Calculated density of states near the Fermi level and Fermi velocity of crystals that contain gold

For 13 crystals that contain gold, we calculated density of states near the Fermi level and Fermi velocity with PBE in CP2K. The results are in the table. All crystal structures had been relaxed with PBEsol before these calculations.

\begin{tabular}{lrrr}
\hline
crystal & structure & DOS within 0.2 eV of the Fermi level (states/eV per atom) & mean Fermi velocity (×10⁵ m/s) \\
\hline
AlAu2 & I4/mmm & 0.24 & 11.37 \\
Ag3Au & Cu3Au type & 0.26 & 10.97 \\
GaAuTe2 & R3m & 0.27 & 4.38 \\
CuAu3 & Cu3Au type & 0.31 & 8.14 \\
Cu2AgAu & Pmm2 & 0.32 & 9.11 \\
Hf2Au & I4/mmm & 0.36 & 5.00 \\
NiCuAuSn & F-43m & 0.47 & 7.06 \\
InAuPdSn & P3m1 & 0.50 & 7.95 \\
Ti2CuAu & P4mm & 0.55 & 3.92 \\
VZn2Au & P4/mmm & 0.59 & 4.09 \\
AuPd & WC type & 0.61 & 5.47 \\
TiAu & Pmma & 0.85 & 3.20 \\
AuPd3 & Cu3Au type & 1.24 & 3.01 \\
\hline
\end{tabular}

Crystals with a higher density of states near the Fermi level mostly have a lower Fermi velocity. InAuPdSn is an exception. Its density of states near the Fermi level is higher than that of GaAuTe2 (0.50 states/eV per atom against 0.27 states/eV per atom), but its Fermi velocity is higher (7.95 ×10⁵ m/s against 4.38 ×10⁵ m/s). AuPd and Ti2CuAu are also an exception. AuPd has the higher density of states near the Fermi level (0.61 states/eV per atom against 0.55 states/eV per atom), but its Fermi velocity is higher: 5.47 ×10⁵ m/s against 3.92 ×10⁵ m/s. AlAu2 has the highest Fermi velocity, at 11.37 ×10⁵ m/s. AuPd3 has the lowest Fermi velocity, at 3.01 ×10⁵ m/s.